Density of states near the Fermi level and work function of sheets that contain titanium

For 9 sheets that contain titanium I calculated the density of states near the Fermi level and work function with LDA, using GPAW 26.7.0. The results are in the table. The crystal structures had been relaxed with PBE+D3(BJ) before these calculations.

| crystal | form | DOS within 0.2 eV of the Fermi level (states/eV per atom) | work function (eV) |
|---|---|---|---|
| ZrTiBr2 | 3 layers | 0.60 | 4.32 |
| TiVTe4 | 2 layers | 0.66 | 4.94 |
| TiBr3 | 2 layers | 0.74 | 5.02 |
| TiCl3 | 2 layers | 0.67 | 5.32 |
| TiSe2 | turned 180°, Se over Se | 0.29 | 5.61 |
| TiPBr | 2 layers | 0.20 | 5.62 |
| TiSeS | 2 layers | 0.25 | 5.82 |
| TiSnSe4 | 2 layers | 0.24 | 5.93 |
| TiSnS4 | single layer | 0.16 | 6.48 |

There was a general tendency for a larger work function to go with a lower density of states near the Fermi level. One exception was TiBr3: its work function was larger than that of ZrTiBr2 (5.02 eV against 4.32 eV), yet its density of states near the Fermi level was higher (0.74 states/eV per atom against 0.60 states/eV per atom). The 3 crystals that contain selenium had a mean density of states near the Fermi level of 0.26 states/eV per atom, against 0.51 states/eV per atom for the rest.